Here are maximum zone-centre phonon frequencies without LO shift for 10 crystals of space group I4/mmm. The calculations used rev-vdW-DF2 and were carried out in CP2K 2026.2. The mean atomic mass is not a result of the calculations. It follows from the formula.

| crystal | max. phonon at Γ, no LO shift (cm⁻¹) | mean atomic mass (u) |
|---|---|---|
| CaN2 | 1499 | 22.7 |
| Ca2SiO4 | 745 | 24.6 |
| YSc2N3 | 578 | 36.8 |
| Sr2ZnP2 | 399 | 60.5 |
| Cs2CdSnBr2Cl4 | 242 | 79.9 |
| Cs2BaSnBr2Cl4 | 246 | 82.3 |
| BaPd2P2 | 246 | 82.4 |
| TaGe2 | 216 | 108.7 |
| Pt2Mo | 170 | 162.0 |
| Pt2W | 178 | 191.3 |

The maximum zone-centre phonon frequency without LO shift ranges from 170 cm⁻¹ for Pt2Mo to 1499 cm⁻¹ for CaN2. Where the mean atomic mass is higher, the maximum zone-centre phonon frequency without LO shift is usually lower. Compare BaPd2P2 with Cs2CdSnBr2Cl4. The mean atomic mass of BaPd2P2, 82.4 u, is higher than the 79.9 u of Cs2CdSnBr2Cl4. The maximum zone-centre phonon frequency without LO shift of BaPd2P2, 246 cm⁻¹, is higher than the 242 cm⁻¹ of Cs2CdSnBr2Cl4. This goes against the tendency.